# Table: change in volume per atom, distance to the site's neighbours and maximum gap near the Fermi level for point defects in crystals that contain tungsten

The table lists 6 point defects in crystals that contain tungsten. For each, the change in volume per atom, distance to the site's neighbours and maximum gap near the Fermi level come from HISS calculations run in the unnamed plane-wave code.

| crystal | crystal structure | defect | change in volume (%) | mean distance to neighbours (Å) | max. gap near the Fermi level (eV) |
|---|---|---|---|---|---|
| SrWO4 | I4_1/a | Lu-doped, cell of 24 atoms | −6.4 | 2.38 | 4.01 |
| CaWO4 | I4_1/a | Lu-doped, cell of 24 atoms | −4.8 | 2.33 | 3.58 |
| ZnWO4 | P2/c | Hf-doped, cell of 24 atoms | 1.0 | 2.08 | 5.00 |
| WSi2 | P6_222 | 5.56% Sn | 2.6 | 2.69 | 0.41 |
| BaWO4 | I4_1/a | S-doped, cell of 24 atoms | 5.0 | 2.18 | 5.32 |
| MgWO4 | P2/c | S-doped, cell of 24 atoms | 9.6 | 2.15 | 4.03 |

The distance to the site's neighbours is largest for WSi2 with 5.56% Sn (2.69 Å) and smallest for Hf-doped ZnWO4 (2.08 Å). As a tendency, a larger maximum gap near the Fermi level goes with a smaller distance to the site's neighbours. Compare Lu-doped SrWO4 with Lu-doped CaWO4: maximum gap near the Fermi level 4.01 eV against 3.58 eV, distance to the site's neighbours 2.38 Å against 2.33 Å. The maximum gap near the Fermi level of Lu-doped SrWO4 is larger, and still its distance to the site's neighbours is larger.